Table of calculated density of states near the Fermi level and Fermi velocity for crystals that contain ruthenium

Calculations with LDA in VASP were carried out for 13 crystals that contain ruthenium. The table gives the resulting density of states near the Fermi level and Fermi velocity. The atomic positions and cell parameters were fixed at the result of a preceding relaxation with PBE. The mean atomic mass is obtained from the composition and does not depend on the calculations.

```
crystal,DOS within 0.2 eV of the Fermi level (states/eV per atom),mean Fermi velocity (×10⁵ m/s),mean atomic mass (u)
IrRu (P4/mmm),0.931,6.7,146.6
HgRuBiP (R3m),0.610,4.8,135.4
CoPdRu2 (P4/mmm),1.449,3.2,91.9
CdRuSbP (R3m),0.540,6.2,91.6
CuRu (C2/m),0.844,3.3,82.3
CdRuAsP (R3m),0.715,4.2,79.8
TiRu (CsCl type),0.265,7.1,74.5
NiCu2Ru (Cm),1.283,2.0,71.7
CoNi2Ru (F-43m),1.970,1.4,69.3
Ni3Ru (R-3m),1.782,2.3,69.3
LiCrRu2 (Heusler),0.830,3.4,65.3
MgRuP2 (R3m),0.866,3.4,46.8
VRuN2 (P4/mmm),0.978,2.5,45.0
```

A higher density of states near the Fermi level mostly goes together with a lower Fermi velocity in this table. The tendency does not hold for IrRu and CdRuAsP: with 0.931 states/eV per atom the density of states near the Fermi level of IrRu is higher than the 0.715 states/eV per atom of CdRuAsP, while the Fermi velocity of IrRu, 6.7 ×10⁵ m/s, is higher than that of CdRuAsP, 4.2 ×10⁵ m/s. No crystal in the table exceeds the Fermi velocity of TiRu, which is 7.1 ×10⁵ m/s, and none falls below that of CoNi2Ru, which is 1.4 ×10⁵ m/s. These results do not demonstrate that all of the crystals can be made, and some exist only as hypothetical structures.